**Computed values of effective hole mass and effective electron mass for crystals that contain sulfur**

The table lists the effective hole mass and effective electron mass of 14 crystals that contain sulfur, calculated with r2SCAN+rVV10 in VASP. Structural relaxation preceded these calculations and was performed with PBE+D3(BJ). The mean atomic mass given in the table derives from the formula alone.

| crystal | hole mass (mₑ) | mean atomic mass (u) | electron mass (mₑ) |
|---|---|---|---|
| PtSn2SeS5 (P3m1) | 1.13 | 74.6 | 0.381 |
| CuPS2 (Pnma) | 1.06 | 39.7 | 0.380 |
| SnSeS (P-3m1) | 0.73 | 76.6 | 0.327 |
| Sn3Se4S2 (Cm) | 0.67 | 81.8 | 0.302 |
| MoS2 (P6_3/mmc) | 0.67 | 53.4 | 0.564 |
| MoS2 (R3m) | 0.64 | 53.4 | 0.599 |
| ZrSn3S8 (C2/m) | 0.64 | 58.7 | 0.551 |
| Sn2SeS3 (P3m1) | 0.59 | 68.8 | 0.347 |
| Sn3Se5S (P3m1) | 0.59 | 87.0 | 0.290 |
| PtSnS4 (P2/m) | 0.50 | 73.7 | 0.475 |
| GaInSeS (R3m) | 0.30 | 73.9 | 0.153 |
| GaInSeS (P-3m1) | 0.28 | 73.9 | 0.155 |
| TiSn2Se3S3 (P3m1) | 0.24 | 68.7 | 0.795 |
| BiSbTe2S (R3m) | 0.11 | 123.6 | 0.237 |

The effective electron mass is largest for TiSn2Se3S3, at 0.795 mₑ, and smallest for GaInSeS (R3m), at 0.153 mₑ. Where the mean atomic mass is higher, the effective electron mass is mostly smaller.

Although TiSn2Se3S3 has a higher mean atomic mass than CuPS2 (68.7 u and 39.7 u), its effective electron mass of 0.795 mₑ is larger than the 0.380 mₑ of CuPS2. PtSnS4 and GaInSeS (R3m) differ little in mean atomic mass, 73.7 u compared with 73.9 u, but considerably in effective electron mass, 0.475 mₑ compared with 0.153 mₑ.